Calculated band gap, ionisation energy and electron affinity of films with (100) faces

For 6 films with (100) faces, GPAW calculations at the MS2 level give the band gap, ionisation energy and electron affinity shown below. All crystal structures had first been relaxed with PBEsol.

```
crystal       crystal structure    film  band gap (eV)  ionisation energy (eV)  electron affinity (eV)
Ga3AsP2(100)              I-4m2   3.9 Å          1.971                    5.47                     3.5
ZnO(100)               P4_2/mnm  11.0 Å          0.987                    5.69                     4.7
Al4GaP5(100)                I-4   4.3 Å          0.890                    5.95                     5.1
Sc2O3(100)                 C2/m  11.3 Å          4.223                    6.61                     2.4
ZrTiO4(100)                C2/m  12.1 Å          3.472                    7.49                     4.0
SiO2(100)                rutile  10.5 Å          5.262                    8.85                     3.6
```

Electron affinity ranges from 2.4 eV for Sc2O3(100) to 5.1 eV for Al4GaP5(100). A larger electron affinity tends to go with a smaller band gap. Against this tendency, the electron affinity of ZrTiO4(100) exceeds that of Ga3AsP2(100) (4.0 eV against 3.5 eV), while its band gap is larger: 3.472 eV against 1.971 eV.